Below are 7 crystals of three elements with their mean nearest-neighbour distance, effective electron mass, density and effective hole mass. The values come from PBEsol calculations in Quantum ESPRESSO 7.5.

```
crystal  structure  mean nearest-neighbour distance (Å)  electron mass (mₑ)  density (g/cm³)  hole mass (mₑ)
ScAl2F9     P4/mmm                                 1.84                 1.3              2.8            2.72
YScO3         P3m1                                 2.15                 1.0              5.0            0.87
CrMoO6        Amm2                                 1.68                 0.9              3.7            1.48
LiVF3          R3c                                 1.94                 0.6              3.6            4.33
TiSiC2       P-4m2                                 1.94                 0.5              3.6            1.19
ZnCdCl4        I-4                                 2.30                 0.5              3.2            1.16
BaNaP        P-62m                                 3.09                 0.3              3.8            0.31
```

Crystals with a larger mean nearest-neighbour distance mostly have a smaller effective hole mass. Compare LiVF3 with CrMoO6: the mean nearest-neighbour distance is 1.94 Å and 1.68 Å respectively, so LiVF3 has the larger mean nearest-neighbour distance, yet its effective hole mass is larger (4.33 mₑ against 1.48 mₑ). Of all the entries, BaNaP has the largest mean nearest-neighbour distance, at 3.09 Å. The smallest is that of CrMoO6, at 1.68 Å.